Computed maximum atomic spin moment and gap between filled and empty levels of point defects in crystals that contain oxygen

Listed below are 16 point defects in crystals that contain oxygen. For each, the maximum atomic spin moment and gap between filled and empty levels were calculated with PBE0@PBE, using GPAW 26.7.0. A prior relaxation with r2SCAN provided the structures for these calculations.

```
crystal	crystal structure	defect	max. spin moment of an atom (μB)	gap between filled and empty levels (eV)
BAsO4	I-4	B vacancy, cell of 29 atoms	0.287	4.1
SnSiO4	Cmmm	6.25% N	0.310	4.0
Ga2O3	C2/m	N-doped, cell of 30 atoms	0.300	3.9
CsSbP2O8	P-3	P vacancy, cell of 35 atoms	0.355	3.7
BPO4	I-4	B-on-P antisite, cell of 30 atoms	0.285	3.4
Cs2Al2As2O7	Imm2	N-doped, cell of 26 atoms	0.279	3.3
NaNO3	R-3c	N interstitial, cell of 31 atoms	0.211	3.2
CsClO3	P2_1/m	12.5% Se	0.145	3.0
Mg2Zr3O8	P6_3mc	Mg-on-Zr antisite, cell of 26 atoms	0.430	2.9
NbAlO4	C2/m	25% Sn	0.415	2.8
Mg7ZnO8	Cmmm	7.14% Au	0.494	2.8
Mg2SiO4	P-3m1	F-doped, cell of 42 atoms	0.299	2.8
Ta2O5	C2/m	5% N	0.263	2.6
SrBi2O6	P-31m	Bi vacancy, cell of 26 atoms	0.324	2.5
Sr2PdO3	Immm	N-doped, cell of 30 atoms	0.217	2.3
LuYTa2O8	C2	6.25% F	0.573	2.1
```

Among these crystals, the maximum atomic spin moment is largest for LuYTa2O8 with 6.25% F (0.573 μB). It is smallest for CsClO3 with 12.5% Se (0.145 μB). These data show no clear dependence of the maximum atomic spin moment on the gap between filled and empty levels. A mean maximum atomic spin moment of 0.408 μB holds for the 3 crystals that contain magnesium. The remaining crystals give a mean of 0.305 μB.